## Surface energy, mean nearest-neighbour distance and density of states near the Fermi level in a set of films with (0001) faces

Listed here are 10 films with (0001) faces together with their surface energy, mean nearest-neighbour distance and density of states near the Fermi level, each value having been calculated at the r2SCAN level in the unnamed code.

```
crystal,crystal structure,film,surface energy (J/m²),mean nearest-neighbour distance (Å),DOS within 0.2 eV of the Fermi level (states/eV per atom)
Ni3S2(0001),R32,7.1 Å,1.4,2.204,0.971
HfNi3(0001),R-3m,6.3 Å,2.4,2.559,0.872
Ti2O3(0001),R-3c,11.5 Å,1.8,1.955,0.854
Ti(0001),P6/mmm,14.9 Å,2.0,2.668,0.833
InNi3(0001),P6_3/mmc,4.2 Å,1.5,2.464,0.822
TaGe2(0001),P6_222,17.9 Å,1.8,2.610,0.511
InAuSn(0001),R-3m,7.6 Å,0.4,2.842,0.505
Pt2Bi3Sb(0001),R-3,7.9 Å,0.7,2.833,0.449
Pt2Si3(0001),P6_3/mmc,18.2 Å,1.3,2.440,0.283
Ag(0001),P6_3/mmc,16.5 Å,0.9,2.889,0.276
```

Of all the entries, Ni3S2(0001) shows the highest density of states near the Fermi level (0.971 states/eV per atom) and Ag(0001) the lowest (0.276 states/eV per atom). A higher density of states near the Fermi level is usually accompanied by a higher surface energy in this table. Not every crystal fits. Ni3S2(0001) has a higher density of states near the Fermi level than Ti(0001) (0.971 states/eV per atom against 0.833 states/eV per atom), but a lower surface energy (1.4 J/m² against 2.0 J/m²). The 3 crystals that contain nickel have a mean density of states near the Fermi level of 0.888 states/eV per atom, compared with 0.530 states/eV per atom for the others. Although the density of states near the Fermi level of TaGe2(0001) (0.511 states/eV per atom) is close to that of InAuSn(0001) (0.505 states/eV per atom), the two differ markedly in surface energy, with 1.8 J/m² and 0.4 J/m².